Computed band gaps of crystals that contain sulfur

For 12 crystals that contain sulfur, band gaps were computed with PBE0@PBE, using GPAW, and are collected below. The geometries used here come from an earlier relaxation with r2SCAN+D3(BJ). For reference, the mean atomic mass is read off the formula rather than calculated.

```
crystal,structure,band gap (eV),mean atomic mass (u)
In8Te3Se3S2,Pm,1.6,100.1
SnS2,Fd-3m,2.7,60.9
Hf3Se5S,P31m,2.0,106.9
W4TeSe4S3,Cm,2.0,106.3
Mo4Te2SeS5,Cm,1.8,73.2
W3MoTeS7,Cm,2.0,83.3
As2SeS2,I4_1md,3.1,58.6
WMo3Se2S6,Cm,2.0,68.5
Na2S,rutile,3.6,26.0
SnS2,I-42d,3.5,60.9
Pt2SnSe3S3,P3m1,1.6,93.6
As2TeS2,I4_1md,2.6,68.3
```

Crystals with a larger band gap tend to have a lower mean atomic mass, though not in every case. Not every pair follows the tendency. The band gap of Hf3Se5S is larger than that of Pt2SnSe3S3 (2.0 eV versus 1.6 eV), while its mean atomic mass of 106.9 u is higher than the 93.6 u of Pt2SnSe3S3. A further pair goes against the trend as well. Compared with Mo4Te2SeS5, W4TeSe4S3 has the larger band gap, 2.0 eV against 1.8 eV, but its mean atomic mass, at 106.3 u, is higher than the 73.2 u of Mo4Te2SeS5.